Computed defect formation energy, outward shift of the neighbours and maximum shift of a host atom for titanium vacancies

For 14 titanium vacancies we calculated the defect formation energy, outward shift of the neighbours and maximum shift of a host atom with r2SCAN, using VASP. The results are collected in the table below.

| crystal | crystal structure | defect | defect formation energy (eV) | mean outward shift of neighbours (Å) | max. shift of a host atom (Å) |
|---|---|---|---|---|---|
| Ti5Nb3Si8 | Cmmm | Ti vacancy (site 3 of 3), cell of 31 atoms | 2.114 | -0.086 | 0.188 |
| HfTi3Ge4 | Pmmm | Ti vacancy (next to 8 Ge and 4 Ti), cell of 31 atoms | 2.203 | -0.068 | 0.183 |
| HfTiSi3Ge | Cm | Ti vacancy (site 2 of 2), cell of 23 atoms | 2.997 | -0.073 | 0.106 |
| HfTi3N4 | R-3m | Ti vacancy (site 2 of 2), cell of 31 atoms | 3.425 | 0.085 | 0.086 |
| Ti5NbRu6 | I4/mmm | Ti vacancy (site 1 of 3), cell of 23 atoms | 3.615 | 0.015 | 0.117 |
| Ti2C | Fd-3m | Ti vacancy, cell of 23 atoms | 4.992 | 0.075 | 0.080 |
| TiMoN2 | Pmm2 | Ti vacancy, cell of 31 atoms | 5.322 | 0.105 | 0.163 |
| Ti3CN2 | I4/mmm | Ti vacancy (next to 4 C and 2 N), cell of 29 atoms | 5.916 | 0.053 | 0.100 |
| TiNbAlC | P-3m1 | Ti vacancy, cell of 31 atoms | 5.921 | 0.090 | 0.090 |
| HfTi2Si3C6 | P31m | Ti vacancy, cell of 35 atoms | 7.864 | -0.008 | 0.240 |
| HfTi2C3 | P-3m1 | Ti vacancy, cell of 23 atoms | 9.572 | 0.081 | 0.082 |
| Ti5SiN8 | I-4 | Ti vacancy (site 1 of 2), cell of 27 atoms | 11.279 | 0.100 | 0.148 |
| HfTiO4 | Pmc2_1 | Ti vacancy, cell of 23 atoms | 16.396 | 0.368 | 1.123 |
| Ba2ZrTiO6 | Fm-3m | Ti vacancy, cell of 39 atoms | 16.485 | 0.126 | 0.126 |

Sorting by defect formation energy and by outward shift of the neighbours gives broadly similar orders, since crystals with a higher defect formation energy tend to have a larger outward shift of the neighbours. The Ti vacancy in HfTi2Si3C6 and the Ti vacancy in HfTi3N4 go against this tendency. The defect formation energy of the Ti vacancy in HfTi2Si3C6 (7.864 eV) is higher than that of the Ti vacancy in HfTi3N4 (3.425 eV), yet its outward shift of the neighbours (-0.008 Å) is smaller than the outward shift of the neighbours of the Ti vacancy in HfTi3N4 (0.085 Å). Averaged over the 4 crystals that contain silicon, the outward shift of the neighbours is -0.017 Å, compared with 0.093 Å for the remaining crystals.

The pure elements serve as the source and sink for exchanged atoms, and all defects are neutral.